Minimum direct gap and electron affinity across a set of films that contain gallium

In VASP 6.6.1, with rSCAN, the minimum direct gap and electron affinity were calculated for 10 films that contain gallium, and the table reports the results. The crystal structures had been relaxed with PBE before these calculations.

```
crystal	crystal structure	film	minimum direct gap (eV)	electron affinity (eV)
GaP(0001)	R-3m	6.4 Å	2.3	3.071
Al3Ga2As5(100)	I-4m2	4.1 Å	2.1	3.722
AgGaS2(110)	I-42d	8.2 Å	2.0	4.345
GaAgSbCl(11-20)	R3m	8.7 Å	1.9	3.777
GaInBiAs(11-20)	R3m	8.9 Å	0.7	4.002
GaAlN2(11-20)	R3m	7.9 Å	2.2	3.716
GaSb(110)	zinc blende	13.2 Å	0.8	4.157
Ga3In2As5(100)	Imm2	8.4 Å	1.2	4.002
AlGaPN(11-20)	P3m1	8.9 Å	0.8	4.573
AlGa2P2N(010)	Cm	7.3 Å	2.1	3.800
```

The largest electron affinity in the table belongs to AlGaPN(11-20) (4.573 eV), the smallest to GaP(0001) (3.071 eV). The minimum direct gap and the electron affinity tend to move in opposite directions: crystals with a larger minimum direct gap mostly show a smaller electron affinity. With a minimum direct gap of 2.0 eV, AgGaS2(110) exceeds GaInBiAs(11-20) (0.7 eV) in this respect, yet the electron affinity of AgGaS2(110), 4.345 eV, is larger than that of GaInBiAs(11-20), 4.002 eV.